Below are formation energy and effective electron mass for 10 crystals of space group P4/mmm. All numbers come from PBEsol calculations run in GPAW.

\begin{tabular}{lrr}
\hline
crystal & formation energy (eV/atom) & electron mass (mₑ) \\
\hline
CsRbPb2I6 & -1.1457 & 0.15 \\
TiGe3O6 & -1.6323 & 0.27 \\
ScPb2SbO6 & -1.8733 & 0.28 \\
Cs2BrF & -2.1425 & 0.41 \\
KZr2BiO6 & -2.6034 & 0.44 \\
Sr2ZrSnO6 & -2.8364 & 0.32 \\
RbLaTa2O7 & -2.9723 & 0.50 \\
CaZrAl2O6 & -2.9875 & 0.60 \\
RbNaMg2F6 & -3.2184 & 0.52 \\
ScAl2F9 & -3.6037 & 1.27 \\
\hline
\end{tabular}

Crystals with a larger effective electron mass mostly have a lower formation energy, though not in every case. Cs2BrF and Sr2ZrSnO6 go against this: Cs2BrF has the larger effective electron mass (0.41 mₑ against 0.32 mₑ), yet its formation energy is higher, -2.1425 eV/atom against -2.8364 eV/atom. Between CsRbPb2I6 (0.15 mₑ) and ScAl2F9 (1.27 mₑ) lies the whole spread of effective electron mass in this table.